Films with (111) faces and their maximum atomic spin moment and density of states near the Fermi level

We ran LDA calculations in VASP 6.6.1 for 10 films with (111) faces. The table shows the resulting maximum atomic spin moment and density of states near the Fermi level. The structures used here come from an earlier relaxation with PBEsol, which is another method.

| crystal | crystal structure | film | max. spin moment of an atom (μB) | DOS within 0.2 eV of the Fermi level (states/eV per atom) |
|---|---|---|---|---|
| MnBe3(111) | Cu3Au type | 7.4 Å | 0.0 | 0.560 |
| Ti2Co3Pt3(111) | – | 8 Å, Pt at the surface | 0.8 | 1.091 |
| Co(111) | fcc | 16.0 Å | 1.6 | 1.107 |
| Fe3Pt(111) | Cu3Au type | 8.5 Å | 2.7 | 1.350 |
| Zn2Co3Pt15(111) | – | 11 Å, Zn at the surface | 1.8 | 1.355 |
| Fe(111) | bcc | 4.0 Å | 2.7 | 1.369 |
| TiCo3(111) | – | 8 Å, Co at the surface | 1.1 | 1.393 |
| Ti4V2Ni3(111) | – | 10 Å, V at the surface | 1.7 | 1.418 |
| CoPt3(111) | – | 11 Å, Co at the surface | 1.9 | 1.530 |
| Ti2V7(111) | – | 8 Å, Ti at the surface | 0.0 | 1.774 |

The mean maximum atomic spin moment is 0.9 μB for the 4 crystals that contain titanium. It is 1.8 μB for the remaining crystals. Plot density of states near the Fermi level against maximum atomic spin moment for these crystals. The points show no clear pattern.